**Substitution energy and change in volume per atom computed for antimony-doped crystals**

For 11 antimony-doped crystals, the substitution energy and change in volume per atom given below were obtained from PET-OMAD-S calculations performed with UPET 0.3.1.

| crystal | crystal structure | defect | substitution energy (eV) | change in volume (%) |
|---|---|---|---|---|
| CdHg4Te5 | R3m | Sb-doped, cell of 30 atoms | 0.783 | -0.3 |
| Si7Ge3Sn2 | P3m1 | Sb-doped, cell of 36 atoms | 0.326 | 0.0 |
| SiGe6Sn | P3m1 | Sb-doped, cell of 32 atoms | 0.291 | 0.4 |
| Si3Ge | Amm2 | Sb-doped, +0.75% biaxial strain in the (11-20) plane, cell of 32 atoms | 0.745 | 0.8 |
| Si4GeC3 | Cmm2 | Sb-doped, −3% biaxial strain in the (110) plane, cell of 32 atoms | 2.108 | 1.1 |
| Al4AsP3 | R3m | Sb-doped, cell of 32 atoms | 1.050 | 1.5 |
| Ga2AsP | R3m | Sb-doped, cell of 28 atoms | 0.662 | 1.7 |
| MoC | NiAs type | Sb-doped, cell of 36 atoms | 5.085 | 1.7 |
| Ge3Sn3N8 | C2 | Sb-doped, cell of 28 atoms | 2.156 | 1.8 |
| TaNbMo4P6 | Cm | Sb-doped, cell of 24 atoms | 2.507 | 3.0 |
| LiRh2Si2 | P4/mbm | Sb-doped, cell of 30 atoms | 1.939 | 3.0 |

The highest substitution energy in the table is that of Sb-doped MoC, at 5.085 eV, whereas Sb-doped SiGe6Sn, at 0.291 eV, has the lowest. The data suggest that the substitution energy is generally higher in crystals whose change in volume per atom is larger. An exception is Sb-doped LiRh2Si2: its change in volume per atom (3.0 %) is larger than that of Sb-doped MoC (1.7 %), yet its substitution energy (1.939 eV) is lower than that of Sb-doped MoC (5.085 eV). A further exception is found for Sb-doped Ga2AsP and Sb-doped Si4GeC3. Although Sb-doped Ga2AsP has the larger change in volume per atom (1.7 % against 1.1 %), its substitution energy is lower than that of Sb-doped Si4GeC3 (0.662 eV against 2.108 eV).

All defects are neutral, and their energies refer to the exchange of atoms with the pure elements.